Calculated gap between filled and empty levels and maximum atomic spin moment of point defects in crystals that contain zirconium

We report here the gap between filled and empty levels and maximum atomic spin moment of 9 point defects in crystals that contain zirconium, each calculated with PBE in SIESTA. Structural relaxation had been carried out beforehand with r2SCAN.

```
crystal    crystal structure                                      defect  gap between filled and empty levels (eV)  max. spin moment of an atom (μB)
ZrCoBi          half-Heusler         Bi-on-Co antisite, cell of 24 atoms                                      0.00                             0.000
ZrSn3S8                 R-3m                   P-doped, cell of 24 atoms                                      0.05                             0.482
ZrHfO4                I4_1/a                                     6.25% N                                      1.21                             0.667
ZrHfGe2O8                I-4  Ge vacancy (site 1 of 2), cell of 23 atoms                                      0.41                             0.720
ZrHf3O8                 Pmm2  Hf vacancy (site 1 of 2), cell of 23 atoms                                      0.06                             0.748
ZrO2                P4_2/nmc                  Nb-doped, cell of 24 atoms                                      0.00                             0.751
Ba3Zr2O7              I4/mmm                Zr vacancy, cell of 23 atoms                                      0.00                             0.768
Zr2HfTiO8              I-42m                  Cl-doped, cell of 24 atoms                                      0.04                             0.780
ZrTi3O8                   Pm           Ti interstitial, cell of 25 atoms                                      0.04                             1.123
```

For these crystals, knowing the gap between filled and empty levels gives little indication of the maximum atomic spin moment. Among the crystals listed, the largest maximum atomic spin moment is found for the Ti interstitial in ZrTi3O8, at 1.123 μB, while the Bi-on-Co antisite in ZrCoBi has the smallest, at 0.000 μB.